Computed effective electron mass and band gap, crystals of three elements

For 6 crystals of three elements I calculated the effective electron mass and band gap with SCAN, using GPAW 26.7.0. The results are in the table. The geometries come from an earlier relaxation with PBEsol.

```
crystal,electron mass (mₑ),band gap (eV)
Cu4ICl3 (P-43m),0.250,1.025
MgAs2O6 (P4_2/mnm),0.288,1.141
SiGeO4 (P2_1/c),0.369,3.651
ScInN2 (P4/mmm),0.136,0.964
ZnSiN2 (P3m1),0.256,1.130
ScGaN2 (P3m1),0.220,2.597
```

On the whole, the effective electron mass is larger where the band gap is larger. I note ScGaN2 against ZnSiN2 as an exception: the band gap is 2.597 eV vs. 1.130 eV, so the band gap of ScGaN2 is larger, while its effective electron mass, 0.220 mₑ, is smaller than the 0.256 mₑ I get for ZnSiN2. Of all entries, SiGeO4 comes out with the largest band gap (3.651 eV). The smallest band gap is that of ScInN2, at 0.964 eV.